The table below lists the elastic constant C11, elastic constant C13 and elastic constant C44 of 12 crystals that contain bismuth, all calculated with LDA in SIESTA.

```
crystal   structure  C11 (GPa)  C13 (GPa)  C44 (GPa)
CaPb2Bi2      P-3m1         42       34.2          3
In2BiSb       P-4m2         70       34.8         23
In2BiAs       P-4m2         75       38.4         23
In2BiP        P-4m2         81       40.5         23
Bi3Sb5          R3m         96       31.1         26
Bi2SeO2      I4/mmm        178       58.5         30
Al2BiAs       P-4m2        105       43.2         39
BiSbSe3         R3m        103       35.6         40
BiSbS3          R3m        112       32.9         40
BiSbTe3         R3m         89       34.5         43
In3BiO6          R3        266      107.3         54
NaBiO3          R3c        182       72.0         62
```

- Crystals with a higher elastic constant C11 tend to have a higher elastic constant C44 as well, though this is not a strict rule.
- An example that breaks the trend is Bi2SeO2, which has a higher elastic constant C11 than BiSbTe3 (178 GPa and 89 GPa) but an elastic constant C44 that is lower (30 GPa and 43 GPa).
- The mean elastic constant C11 is 209 GPa among the 3 crystals that contain oxygen and 86 GPa among the rest.
- A clear example of a group trend is BiSbS3 112 GPa, BiSbSe3 103 GPa, BiSbTe3 89 GPa: one element moves down its group, and with each step the elastic constant C11 goes down.